For 7 crystals of space group P-3m1 that contain phosphorus, the minimum direct gaps were computed with HSEsol using VASP 6.6.1, and the results are given in the table. The crystal structures were relaxed beforehand with PBEsol. Values of the mean atomic mass come from the chemical formula alone and are not outputs of the calculations.

| crystal | mean atomic mass (u) | minimum direct gap (eV) |
|---|---|---|
| Mg3P2 | 26.97 | 2.55 |
| BaMg2P2 | 49.58 | 2.46 |
| SrZn2P2 | 56.07 | 1.77 |
| BaZn2P2 | 66.01 | 1.63 |
| SrCd2P2 | 74.88 | 1.54 |
| BaCd2P2 | 84.82 | 1.57 |
| BaPb2P2 | 122.74 | 0.47 |

In most cases, a crystal with a higher mean atomic mass than another has the smaller minimum direct gap of the two. Compared with SrCd2P2, BaCd2P2 has a higher mean atomic mass (84.82 u versus 74.88 u) but a larger minimum direct gap (1.57 eV versus 1.54 eV), contrary to the general pattern. At 2.55 eV, Mg3P2 has the largest minimum direct gap in the table, and BaPb2P2, at 0.47 eV, has the smallest.